Calculated values of maximum gap near the Fermi level, distance to the site's neighbours and change in volume per atom are given below for 8 point defects in crystals that contain zinc. All were obtained with r2SCAN using the unnamed plane-wave code.

```json
[
  {"crystal": "Mg2ZnCdO4", "crystal structure": "Amm2", "defect": "Ga-doped, cell of 32 atoms", "max. gap near the Fermi level (eV)": 1.992, "mean distance to neighbours (Å)": 1.8716, "change in volume (%)": -1.728},
  {"crystal": "ZnHg2Te3", "crystal structure": "C2", "defect": "Cd-doped, cell of 24 atoms", "max. gap near the Fermi level (eV)": 0.765, "mean distance to neighbours (Å)": 2.7834, "change in volume (%)": -1.517},
  {"crystal": "ZnCd4Te4Se", "crystal structure": "I-4m2", "defect": "Ga-doped, cell of 50 atoms", "max. gap near the Fermi level (eV)": 0.954, "mean distance to neighbours (Å)": 2.7400, "change in volume (%)": 0.008},
  {"crystal": "CdZnS2", "crystal structure": "R3m", "defect": "Ga-doped, cell of 32 atoms", "max. gap near the Fermi level (eV)": 1.408, "mean distance to neighbours (Å)": 2.4335, "change in volume (%)": 1.347},
  {"crystal": "ZnCdTe2", "crystal structure": "P3m1", "defect": "25% In", "max. gap near the Fermi level (eV)": 0.821, "mean distance to neighbours (Å)": 2.9247, "change in volume (%)": 1.856},
  {"crystal": "ZnTe", "crystal structure": "zinc blende", "defect": "12.5% Cd", "max. gap near the Fermi level (eV)": 1.614, "mean distance to neighbours (Å)": 2.7771, "change in volume (%)": 2.829},
  {"crystal": "KZnF3", "crystal structure": "cubic perovskite", "defect": "Cd-doped, cell of 40 atoms", "max. gap near the Fermi level (eV)": 4.404, "mean distance to neighbours (Å)": 2.1694, "change in volume (%)": 3.049},
  {"crystal": "ZnSiP2", "crystal structure": "I-42d", "defect": "25% Sn", "max. gap near the Fermi level (eV)": 1.567, "mean distance to neighbours (Å)": 2.4781, "change in volume (%)": 4.708}
]
```

Where the maximum gap near the Fermi level is larger, the distance to the site's neighbours is, as a rule, smaller. Against this trend, the distance to the site's neighbours of ZnTe with 12.5% Cd (2.7771 Å) is larger than that of Ga-doped CdZnS2 (2.4335 Å), even though the maximum gap near the Fermi level of ZnTe with 12.5% Cd (1.614 eV) is larger than that of Ga-doped CdZnS2 (1.408 eV). The maximum gap near the Fermi level ranges from 0.765 eV for Cd-doped ZnHg2Te3 to 4.404 eV for Cd-doped KZnF3. A mean maximum gap near the Fermi level of 1.038 eV is found for the 4 crystals that contain tellurium, compared with 2.343 eV for the remainder.